## Results for crystals that contain zinc: minimum direct gaps

Using the unnamed code, r2SCAN+SOC calculations were carried out for 10 crystals that contain zinc. The table holds their calculated minimum direct gaps. Before these calculations, the structures were relaxed with PBEsol. The mean atomic masses were derived from the formulas alone.

```
crystal     structure  minimum direct gap (eV)  mean atomic mass (u)
ZnSiO3            R-3                      4.9                    28
ZnGeO3            R-3                      3.3                    37
Mg3Zn2HgO6         C2                      1.4                    42
Mg2Zn2CdS5        R3m                      2.3                    45
MgZnAsF          P3m1                      1.5                    46
ZnSnO3            R-3                      2.2                    46
ZnCdSe2          P3m1                      1.2                    84
ZnCdSe2           R3m                      1.1                    84
Zn3HgTe3S        Pmm2                      0.8                   101
ZnCdTe2           R3m                      1.0                   108
```

Where the mean atomic mass was higher, the minimum direct gap was usually smaller. ZnSnO3 (mean atomic mass 46 u, minimum direct gap 2.2 eV) and Mg3Zn2HgO6 (mean atomic mass 42 u, minimum direct gap 1.4 eV) did not fit: the crystal with the higher mean atomic mass had the larger minimum direct gap. For the 4 entries that contain oxygen, the mean minimum direct gap came to 3.0 eV. For the others it came to 1.3 eV.